**Volume per atom and minimum direct gap of crystals that contain sulfur**

The volume per atom and minimum direct gap of 8 crystals that contain sulfur are listed in the table below. All values were calculated at the LDA level with VASP.

| crystal | structure | volume per atom (Å³) | minimum direct gap (eV) |
|---|---|---|---|
| Cs4WSO6 | P3 | 23.895 | 2.277 |
| BaSnS2 | P2_1/c | 27.320 | 1.724 |
| MoSeS | P6_3mc | 18.151 | 1.652 |
| MgZn3CdS5 | R3m | 20.311 | 1.631 |
| Zn3Cd2SeS4 | I-4m2 | 21.243 | 1.197 |
| MgSnSeS | R3m | 21.675 | 0.535 |
| PtS | P4_2/mmc | 18.050 | 0.460 |
| Bi2S3 | R-3m | 24.666 | 0.312 |

No consistent trend linking the volume per atom to the minimum direct gap can be identified from the values listed. The smallest minimum direct gap is obtained for Bi2S3, with 0.312 eV, and the largest for Cs4WSO6, with 2.277 eV.